# Computed formation energy, volume per atom and density of crystals that contain tungsten

For 10 crystals that contain tungsten, the table gives the formation energy, volume per atom and density, as calculated with MACE-MPA-0 in MACE.

<table>
<tr><th>crystal</th><th>formation energy (eV/atom)</th><th>volume per atom (Å³)</th><th>density (g/cm³)</th></tr>
<tr><td>Ta3W (P4/mmm)</td><td>-0.05</td><td>17.7</td><td>17.0</td></tr>
<tr><td>Nb2W (Fmmm)</td><td>0.00</td><td>17.4</td><td>11.7</td></tr>
<tr><td>Ag2W3 (Fmmm)</td><td>0.29</td><td>16.8</td><td>15.2</td></tr>
<tr><td>AuW3 (Fm-3m)</td><td>0.55</td><td>16.7</td><td>18.6</td></tr>
<tr><td>TiW7 (Cmmm)</td><td>-0.02</td><td>16.0</td><td>17.3</td></tr>
<tr><td>W2Mo (Cmmm)</td><td>0.00</td><td>15.9</td><td>16.1</td></tr>
<tr><td>WMoN (I-4m2)</td><td>-0.19</td><td>12.2</td><td>13.3</td></tr>
<tr><td>WMoN (R3m)</td><td>-0.15</td><td>11.9</td><td>13.6</td></tr>
<tr><td>Hf3W2MoN6 (P3)</td><td>-0.86</td><td>11.5</td><td>13.0</td></tr>
<tr><td>TiWC2 (R-3m)</td><td>-0.48</td><td>10.2</td><td>10.4</td></tr>
</table>

The formation energy tends to be higher where the volume per atom is larger. Ta3W and AuW3 go against this. Ta3W has the larger volume per atom (17.7 Å³ against 16.7 Å³), yet its formation energy is lower: -0.05 eV/atom against 0.55 eV/atom. Range of the volume per atom: from 10.2 Å³ for TiWC2 to 17.7 Å³ for Ta3W. For the 3 crystals that contain nitrogen, the volume per atom averages 11.9 Å³. For the remaining crystals it averages 15.8 Å³.